Transverse speed of sound and Poisson's ratio across crystals of space group P3m1

Below are the transverse speed of sound and Poisson's ratio of 8 crystals of space group P3m1, all computed with MACE-MPA-0 using MACE.

```
crystal     transverse speed of sound (km/s)  Poisson's ratio
V2Ni6Si3Ge                              2.21           0.4049
Fe2CoPd                                 2.19           0.3786
Cd2Hg2SeS3                              1.50           0.3665
Ti2NbSiC4                               3.46           0.3500
Al2Co2Cu                                2.88           0.3284
Al6AsP2N3                               3.80           0.3282
V3Al2MoN2                               4.03           0.3061
Al3GaIn4P8                              3.10           0.2998
```

V2Ni6Si3Ge has the highest Poisson's ratio in the table, 0.4049, and Al3GaIn4P8 the lowest Poisson's ratio, 0.2998. Where the Poisson's ratio is higher, the transverse speed of sound is usually lower. One exception is V2Ni6Si3Ge compared with Cd2Hg2SeS3: a higher Poisson's ratio (0.4049 against 0.3665), but a higher transverse speed of sound (2.21 km/s against 1.50 km/s). A further exception: with 0.3282 against 0.2998, Al6AsP2N3 has a higher Poisson's ratio than Al3GaIn4P8, yet a higher transverse speed of sound (3.80 km/s against 3.10 km/s). Of the crystals, 4 contain aluminium. Their mean Poisson's ratio is 0.3156, against 0.3750 for the others.